We calculated the mean nearest-neighbour distance, maximum zone-centre phonon frequency without LO shift and density of 11 crystals of space group R3m that contain oxygen with PET-MAD-S 1.6. The calculations were run in UPET, and the results are collected in the table below.

| crystal | mean nearest-neighbour distance (Å) | max. phonon at Γ, no LO shift (cm⁻¹) | density (g/cm³) |
|---|---|---|---|
| SiGeSn2O8 | 1.70 | 1122 | 2.779 |
| WSiSn2O8 | 1.75 | 1100 | 3.040 |
| HfSiSn2O8 | 1.78 | 1093 | 3.117 |
| ZnAlGaO4 | 1.92 | 750 | 5.214 |
| LiNbO3 | 1.89 | 708 | 3.953 |
| MgGaInO4 | 1.98 | 668 | 5.582 |
| GaInCdO4 | 2.04 | 623 | 6.730 |
| NaNbO3 | 2.02 | 615 | 4.376 |
| KNbO3 | 2.06 | 568 | 4.566 |
| MgZnO2 | 1.97 | 561 | 4.277 |
| BaTiO3 | 2.05 | 524 | 5.941 |

Of the crystals listed, GaInCdO4 has the highest density, at 6.730 g/cm³, and SiGeSn2O8 has the lowest density, at 2.779 g/cm³. As a rule, crystals with a higher density also have a larger mean nearest-neighbour distance, though the tendency is not strict. ZnAlGaO4 and NaNbO3 show an exception. The density is higher for ZnAlGaO4 (5.214 g/cm³, against 4.376 g/cm³ for NaNbO3), yet the mean nearest-neighbour distance of ZnAlGaO4 is smaller: 1.92 Å against 2.02 Å. The same departure from the tendency also appears for MgGaInO4 and KNbO3: the density of MgGaInO4 is higher (5.582 g/cm³ versus 4.566 g/cm³), but its mean nearest-neighbour distance is smaller, at 1.98 Å compared with 2.06 Å. The values LiNbO3 3.953 g/cm³, NaNbO3 4.376 g/cm³, KNbO3 4.566 g/cm³ show the density increasing steadily as one element is replaced by the next heavier member of its group. Of the crystals listed, 3 contain silicon. Their mean density is 2.979 g/cm³, while that of the others is 5.080 g/cm³.